Ran 12 films with (010) faces in VASP 6.6.1 with r2SCAN. The table lists the resulting density of states near the Fermi level and work function. Note on geometry. Relaxed earlier with PBEsol, a different method.

| crystal | crystal structure | film | DOS within 0.2 eV of the Fermi level (states/eV per atom) | work function (eV) |
|---|---|---|---|---|
| TaAl2Pt(010) | Pmc2_1 | 11.3 Å | 0.7 | 4.08 |
| ZrRuP(010) | Pnma | 7.7 Å | 0.6 | 4.07 |
| WSiGe(010) | Cm | 6.9 Å | 0.6 | 4.36 |
| YTaSi2(010) | Pmc2_1 | 10.6 Å | 0.5 | 3.23 |
| Ta2SeC(010) | Imm2 | 8.1 Å | 0.5 | 4.58 |
| NiIrGe2(010) | P2_1/m | 7.2 Å | 0.5 | 4.77 |
| TiNiS2(010) | Imm2 | 16.9 Å | 0.5 | 4.93 |
| NiAs2(010) | Pnnm | 14.4 Å | 0.4 | 4.98 |
| PdPtSi2(010) | Pmn2_1 | 16.7 Å | 0.3 | 4.97 |
| Pd3P(010) | Pnma | 11.1 Å | 0.3 | 4.40 |
| Al3Ni(010) | Pnma | 11.0 Å | 0.3 | 3.88 |
| AuSe(010) | C2/m | 3.7 Å | 0.2 | 4.31 |

- The work function of NiAs2(010) is the largest here, 4.98 eV. That of YTaSi2(010) is the smallest, 3.23 eV.
- No clear link between work function and density of states near the Fermi level in this table.
- Close in work function, not in density of states near the Fermi level. WSiGe(010): 4.36 eV and 0.6 states/eV per atom. Pd3P(010): 4.40 eV and 0.3 states/eV per atom.
- Split the table. The 3 crystals that contain tantalum have a mean work function of 3.96 eV. The remaining ones have 4.52 eV.